### Table of defect formation energy and maximum shift of a host atom for point defects in crystals that contain selenium

For 10 point defects in crystals that contain selenium, the table gives the defect formation energy and maximum shift of a host atom as calculated with MACE-MPA-0+D3(BJ) in MACE.

```
crystal	crystal structure	defect	defect formation energy (eV)	max. shift of a host atom (Å)
In4TeSe2S	P3m1	In vacancy (site 2 of 4), cell of 31 atoms	2.74	1.5
La4Se3O4	Amm2	Se vacancy (5-fold site), cell of 32 atoms	0.99	1.3
Ga3InSe4	P3m1	Ga vacancy (site 2 of 3), cell of 31 atoms	1.97	1.2
GaSe	R3m	Ga vacancy (site 2 of 2), cell of 27 atoms	2.31	1.2
WMoSe4	P-6m2	W interstitial, cell of 25 atoms	2.88	1.1
MgHgTeSe	R3m	H interstitial, cell of 29 atoms	0.84	0.6
HfSe2	CdI2 type	Se vacancy, +0.8% biaxial strain in the (0001) plane, cell of 26 atoms	0.80	0.3
Sb2Se3	Pnma	Se vacancy (2-fold site), cell of 39 atoms	0.76	0.2
BiSbTe2Se	P2/m	Sb vacancy, cell of 29 atoms	1.36	0.1
Ga4Se3S	P3m1	S-on-Se antisite (site 2 of 3), +2% biaxial strain in the (0001) plane, cell of 32 atoms	-0.21	0.0
```

The maximum shift of a host atom is largest for the In vacancy in In4TeSe2S and smallest for the S-on-Se antisite in Ga4Se3S: 1.5 Å against 0.0 Å. On the whole, the crystals with the larger maximum shift of a host atom also have the higher defect formation energy. The Se vacancy in La4Se3O4 and the W interstitial in WMoSe4 break the tendency. The maximum shift of a host atom is larger for the Se vacancy in La4Se3O4 (1.3 Å, against 1.1 Å), while the defect formation energy is lower for the Se vacancy in La4Se3O4 (0.99 eV, against 2.88 eV). All defects here carry no charge. We compute their energies for atoms exchanged with the pure elements.